Films with (0001) faces that contain oxygen and their surface energy and band gap

I ran PBE calculations in FLEUR for 7 films with (0001) faces that contain oxygen. The table gives their surface energy and band gap.

\begin{tabular}{lrrrr}
\hline
crystal & crystal structure & film & surface energy (J/m²) & band gap (eV) \\
\hline
Y2O3(0001) & P-3m1 & 11.8 Å & 0.7 & 4.1 \\
La2O3(0001) & P-3m1 & 18.5 Å & 0.6 & 3.9 \\
Lu2O3(0001) & P-3m1 & 17.3 Å & 0.6 & 3.7 \\
MgO(0001) & P6\_3/mmc & 10.6 Å & 0.8 & 3.3 \\
Ga2O3(0001) & R-3c & 9.1 Å & 0.9 & 2.6 \\
In2O3(0001) & R-3c & 9.8 Å & 1.0 & 1.3 \\
Rh2O3(0001) & R-3c & 9.3 Å & 1.2 & 0.5 \\
\hline
\end{tabular}

Crystals with a higher surface energy mostly have a smaller band gap. It is a tendency, not a strict rule. Y2O3(0001) and Lu2O3(0001) go against this. Y2O3(0001) has the higher surface energy, 0.7 J/m² against 0.6 J/m². Yet its band gap is larger, 4.1 eV against 3.7 eV. Y2O3(0001) comes out with the largest band gap, 4.1 eV. At the other end is Rh2O3(0001), with 0.5 eV.